Data set of crystals with the cubic perovskite structure: density and lattice parameter a

The table below gives density and lattice parameter a for 8 crystals with the cubic perovskite structure, calculated with RPBE using VASP 6.6.1.

| crystal | density (g/cm³) | a (Å) |
|---|---|---|
| SrVO3 | 5.20 | 3.905 |
| BaTiO3 | 5.75 | 4.068 |
| BaMoO3 | 6.76 | 4.104 |
| BaLiF3 | 4.75 | 4.127 |
| KMgF3 | 2.84 | 4.129 |
| KFeF3 | 3.30 | 4.242 |
| CsCaF3 | 3.70 | 4.689 |
| CsSnI3 | 3.93 | 6.442 |

The lattice parameter a and the density mostly move in opposite directions: a larger lattice parameter a usually comes with a lower density. Compare CsSnI3 with KMgF3. Although CsSnI3 has the larger lattice parameter a (6.442 Å, against 4.129 Å), its density of 3.93 g/cm³ is higher than the 2.84 g/cm³ of KMgF3. The mean density is 5.90 g/cm³ among the 3 crystals that contain oxygen and 3.70 g/cm³ among the others. Of the crystals listed, BaMoO3 has the highest density (6.76 g/cm³) and KMgF3 the lowest (2.84 g/cm³).